The table below lists the mean nearest-neighbour distance and degree of spin polarisation near the Fermi level of 14 crystals that contain nickel. All values were calculated with PBEsol in GPAW.

```
crystal     structure  mean nearest-neighbour distance (Å)  degree of spin polarisation (%)
NiCl3            R-3c                               2.2701                             4.41
MnNiPdGe        F-43m                               2.5753                            19.71
Ni7Ru           Im-3m                               2.4236                            25.46
MnNiRhPb        F-43m                               2.6909                            30.93
NiPt2        fluorite                               2.4616                            34.80
MnFeNi2          Pmmm                               2.4656                            39.25
FeNi2Pt          Pmmm                               2.5030                            54.59
FeNiPdPt       P4/mmm                               2.5773                            58.29
CoNiCu           I4mm                               2.4325                            63.51
NiPd           P4/nmm                               2.4980                            65.43
FeCoNi           I4mm                               2.4560                            65.97
Co2NiCu          Pmm2                               2.4537                            69.41
Ni3Pd      Cu3Au type                               2.5378                            79.15
FeNiBi2O6          R3                               2.0082                            97.39
```

The smallest mean nearest-neighbour distance in this set, 2.0082 Å, belongs to FeNiBi2O6, and the largest mean nearest-neighbour distance, 2.6909 Å, belongs to MnNiRhPb. No clear relation between degree of spin polarisation near the Fermi level and mean nearest-neighbour distance can be seen in this table.